This page gathers effective hole mass, effective electron mass and formation energy for 11 crystals of space group I4/mmm. None of these numbers are measured. They come from PBEsol calculations run in Quantum ESPRESSO. The mean atomic mass in the table is not a calculated result. It follows directly from the formula.

| crystal | hole mass (mₑ) | electron mass (mₑ) | formation energy (eV/atom) | mean atomic mass (u) |
|---|---|---|---|---|
| Li2PdH4 | 1.10 | 0.3 | -0.35 | 17.8 |
| Ca2SiO4 | 1.12 | 0.6 | -3.06 | 24.6 |
| Mg2ZnO3 | 0.83 | 0.3 | -2.32 | 27.0 |
| Na3Ca2Cl7 | 2.67 | 0.5 | -2.02 | 33.1 |
| K2ZnCl2F2 | 0.87 | 0.5 | -2.05 | 36.1 |
| K2CdCl2F2 | 0.70 | 0.5 | -2.00 | 42.8 |
| Ba3Sc2O6 | 1.34 | 1.1 | -3.13 | 54.4 |
| AlIn4N5 | 0.59 | 0.1 | -0.06 | 55.6 |
| Ba3Zr2S7 | 0.75 | 0.2 | -1.94 | 68.2 |
| Sr4Sb2O | 0.26 | 0.2 | -1.63 | 87.1 |
| Cs5KTe2H2 | 0.54 | 0.4 | -0.70 | 96.1 |

- On the whole, a higher formation energy goes with a smaller effective electron mass in this table. Expect some exceptions.
- Not every pair follows this. For K2CdCl2F2 the formation energy is -2.00 eV/atom and the effective electron mass is 0.5 mₑ. For Mg2ZnO3 they are -2.32 eV/atom and 0.3 mₑ. So the higher formation energy here comes with the larger effective electron mass.
- Ba3Sc2O6 comes out on top in effective electron mass, at 1.1 mₑ, while AlIn4N5 sits at the bottom with 0.1 mₑ.